# Calculated Debye temperature, lattice parameter b and lattice parameter c of crystals of space group C222 that contain oxygen

The table below summarises the Debye temperature, lattice parameter b and lattice parameter c of 8 crystals of space group C222 that contain oxygen. All values were obtained from PET-OMat-S calculations performed in UPET.

| crystal | elastic Debye temperature (K) | b (Å) | c (Å) |
|---|---|---|---|
| Zr3HfO8 | 394.7 | 10.721 | 5.69 |
| ZrHf3O8 | 368.2 | 10.628 | 5.67 |
| Hf3WO8 | 308.6 | 10.486 | 5.67 |
| HfTa2VO8 | 377.9 | 10.204 | 5.63 |
| ZrTiMo2O8 | 414.9 | 10.242 | 5.59 |
| HfVMo2O8 | 332.3 | 10.067 | 5.58 |
| TaNbV2O8 | 455.1 | 9.982 | 5.56 |
| Ti2NbVO8 | 469.1 | 9.980 | 5.46 |

In broad terms, the lattice parameter c tends to be larger where the lattice parameter b is larger. Comparing ZrTiMo2O8 with HfTa2VO8 illustrates a departure from the trend. With a lattice parameter b of 10.242 Å against 10.204 Å, ZrTiMo2O8 might be expected to follow the pattern, yet its lattice parameter c of 5.59 Å is smaller than the 5.63 Å found for HfTa2VO8. The 4 crystals that contain vanadium have a mean lattice parameter b of 10.058 Å, compared with 10.519 Å for the remainder. The largest lattice parameter b in the table belongs to Zr3HfO8 (10.721 Å), and the smallest to Ti2NbVO8 (9.980 Å). The synthesisability of all these crystals cannot be assessed from such calculations, and certain of them are known only as hypothetical structures.